Calculated minimum direct gaps of crystals of space group P3m1

For 16 crystals of space group P3m1, the minimum direct gaps below were computed with PBEsol using GPAW. Before these calculations, the structures were relaxed using rev-vdW-DF2. The mean atomic mass follows directly from the formula.

```
crystal	minimum direct gap (eV)	mean atomic mass (u)
GeBiSb3Te7	0.145	128
GeBi2Sb2Te7	0.270	136
Sn4Se7S	0.737	88
Zr4Se5S3	0.850	71
Pt2SnSe3S3	0.741	94
GeBi3SbTe7	0.341	143
Sc3GeSbSe7	0.905	74
W4Te7Se	0.674	142
WMoSe3S	0.933	91
GeBi3SbS7	0.485	87
Hf4Se7S	1.161	108
Ge2BiSbSe5	0.149	97
PbIBr	2.274	138
W2Te3Se	0.884	138
GeBi3SbSe7	0.155	115
Ge2SnTeSe2	0.358	92
```

At the extremes of minimum direct gap stand PbIBr with 2.274 eV and GeBiSb3Te7 with 0.145 eV. No clear link between minimum direct gap and mean atomic mass appears in these values.

Mean minimum direct gap: 0.258 eV for the 6 crystals that contain bismuth, 0.952 eV for the rest. For GeBi3SbS7 0.485 eV, GeBi3SbSe7 0.155 eV, GeBi3SbTe7 0.341 eV, where only one element changes down its group, the minimum direct gap follows no single direction.